I calculated the lattice parameter a and density of states near the Fermi level of 6 crystals of space group P3m1 that contain carbon with optB88-vdW in VASP. The results are in the table. The mean atomic mass column comes from the formula, not from the calculations.

```
crystal   mean atomic mass (u)  a (Å)  DOS within 0.2 eV of the Fermi level (states/eV per atom)
NbSiC2                      36   3.22                                                        0.6
NbSi2C3                     31   3.17                                                        0.5
GePb4C                     152   3.63                                                        0.4
GePb4C3                    117   3.94                                                        0.3
Si5Ge2C3                    32   3.10                                                        0.2
SnC5                        30   2.69                                                        0.2
```

Of the crystals in the table, GePb4C3 has the largest lattice parameter a, 3.94 Å, and SnC5 the smallest lattice parameter a, 2.69 Å. In most cases, the crystal with the higher mean atomic mass also has the larger lattice parameter a. An exception is GePb4C: its mean atomic mass is higher than that of GePb4C3 (152 u against 117 u), yet its lattice parameter a is smaller (3.63 Å against 3.94 Å). For the 3 crystals that contain germanium, the lattice parameter a averages 3.56 Å. The remaining crystals average 3.03 Å.